# Calculated bulk modulus and mean nearest-neighbour distance for crystals of space group P4/mmm

The table below lists the bulk modulus and mean nearest-neighbour distance of 10 crystals of space group P4/mmm, calculated with PBE in the unnamed code.

\begin{tabular}{lrr}
\hline
crystal & bulk modulus (GPa) & mean nearest-neighbour distance (Å) \\
\hline
Li2MgAg & 33 & 2.900 \\
Sn2TeSe & 45 & 3.119 \\
Mg6Zn2BN & 57 & 2.360 \\
AgSb & 67 & 3.159 \\
Ba2MoPbO6 & 84 & 2.228 \\
CaHf2PbO6 & 161 & 2.238 \\
CoNiSi4 & 166 & 2.322 \\
BaSrNb2O6 & 172 & 2.212 \\
Nb2NiWMo4 & 226 & 2.737 \\
Hf3NbO8 & 249 & 2.193 \\
\hline
\end{tabular}

A larger mean nearest-neighbour distance mostly goes together with a lower bulk modulus in this table. A counterexample is given by Nb2NiWMo4 and Ba2MoPbO6. Although Nb2NiWMo4 has the larger mean nearest-neighbour distance (2.737 Å against 2.228 Å), a higher bulk modulus is obtained for it (226 GPa against 84 GPa).

The same is seen when AgSb is compared with Li2MgAg. Although the mean nearest-neighbour distance of AgSb is larger (3.159 Å vs. 2.900 Å), the bulk modulus of AgSb is higher, at 67 GPa compared with 33 GPa for Li2MgAg. Of all entries, AgSb has the largest mean nearest-neighbour distance, at 3.159 Å, while Hf3NbO8 has the smallest mean nearest-neighbour distance, at 2.193 Å. The bulk modulus of Ba2MoPbO6 (84 GPa) and that of BaSrNb2O6 (172 GPa) differ clearly, even though their mean nearest-neighbour distance is almost the same (2.228 Å and 2.212 Å).